Mean nearest-neighbour distance and surface energy of films with (110) faces

The table lists the mean nearest-neighbour distance and surface energy of 10 films with (110) faces, all calculated with PET-OMat-S in UPET.

```
crystal        crystal structure    film  mean nearest-neighbour distance (Å)  surface energy (J/m²)
PbSnS2(110)               P4/mmm  11.7 Å                               2.6698                   0.05
GeSnSb2(110)               I-42d   8.6 Å                               2.8448                   0.25
Sn(110)                      fcc   8.5 Å                               3.1818                   0.30
Ni2SiGe(110)                Pmm2   4.6 Å                               2.3508                   0.77
MoAs2(110)                  C2/m   6.1 Å                               2.5744                   1.07
Al2NiCu(110)              P4/mmm   6.2 Å                               2.4934                   1.26
Al4Ni3Pt(110)             P4/mmm   8.2 Å                               2.4787                   1.40
TiCoSb(110)         half-Heusler  12.5 Å                               2.4617                   1.72
Co2Cu(110)                I4/mmm   5.4 Å                               2.4129                   2.20
ZrN(110)               rock salt   4.8 Å                               2.2267                   2.44
```

The surface energy and the mean nearest-neighbour distance tend to move in opposite directions. Where the surface energy is higher, the mean nearest-neighbour distance is mostly smaller. Al4Ni3Pt(110) and Ni2SiGe(110) go against this tendency. Al4Ni3Pt(110) has the higher surface energy (1.40 J/m² against 0.77 J/m²), yet its mean nearest-neighbour distance, 2.4787 Å, is larger than that of Ni2SiGe(110), 2.3508 Å. Of all entries, Sn(110) has the largest mean nearest-neighbour distance, 3.1818 Å, and ZrN(110) the smallest, 2.2267 Å.